**Computed elastic constant C11, volume per atom and longitudinal speed of sound for crystals that contain zinc**

In the following table, 8 crystals that contain zinc are compared by their elastic constant C11, volume per atom and longitudinal speed of sound, as calculated with PET-MAD-S 1.6 in UPET 0.3.1.

```
crystal                C11 (GPa)  volume per atom (Å³)  longitudinal speed of sound (km/s)
LiZnSb (half-Heusler)       73.7                  21.1                               4.065
ZnCdHgSe3 (P3m1)            76.0                  27.0                               3.436
Zn5HgTe4Se2 (P3m1)          77.3                  27.6                               3.614
ZnCdSe2 (R3m)               81.9                  25.7                               3.832
Zn7Se3S4 (R3m)             119.2                  20.9                               4.888
MgZn4S5 (I-4m2)            123.3                  20.2                               5.546
Sc4Zn2CuIr (R-3m)          155.2                  17.5                               4.748
ZnCu (NiAs type)           168.6                  12.5                               4.626
```

At 5.546 km/s, MgZn4S5 has the highest longitudinal speed of sound in the table, and ZnCdHgSe3, at 3.436 km/s, has the lowest. There is a general tendency for the longitudinal speed of sound to be lower when the volume per atom is larger. The tendency does not hold for Zn7Se3S4 and ZnCu: Zn7Se3S4 has the larger volume per atom of the two, 20.9 Å³ against 12.5 Å³, but its longitudinal speed of sound, 4.888 km/s, is higher than that of ZnCu, 4.626 km/s.